Computed Drude plasma energy, formation energy and basal-plane product of resistivity and mean free path for a set of crystals of space group R-3m

The table lists the Drude plasma energy, formation energy and basal-plane product of resistivity and mean free path of 8 crystals of space group R-3m, calculated with PBEsol in Quantum ESPRESSO 7.5. The mean atomic mass follows directly from each formula and is not a calculated quantity.

| crystal | Drude plasma energy (eV) | mean atomic mass (u) | formation energy (eV/atom) | basal-plane product of resistivity and mean free path (×10⁻¹⁶ Ω m²) |
|---|---|---|---|---|
| Sc2PSe | 4.58 | 50.0 | -1.7124 | 12.750 |
| Ta3C2 | 5.13 | 113.4 | -0.6863 | 17.094 |
| AlAg | 8.10 | 67.4 | -0.0754 | 7.428 |
| GaInP2 | 7.05 | 61.6 | -0.0357 | 8.796 |
| AlNiCu2 | 5.60 | 53.2 | -0.0095 | 7.193 |
| InAg2 | 8.59 | 110.2 | 0.0161 | 8.168 |
| Ag2Sn | 7.96 | 111.5 | 0.0415 | 8.921 |
| RhRu | 9.39 | 102.0 | 0.0504 | 3.787 |

The Drude plasma energy and the formation energy broadly increase together across the table. The trend does not hold for AlAg against AlNiCu2. Although AlAg has a higher Drude plasma energy, 8.10 eV compared with 5.60 eV, its formation energy of -0.0754 eV/atom is lower than the -0.0095 eV/atom of AlNiCu2. At the two ends of the range in formation energy stand RhRu, with 0.0504 eV/atom, and Sc2PSe, with -1.7124 eV/atom.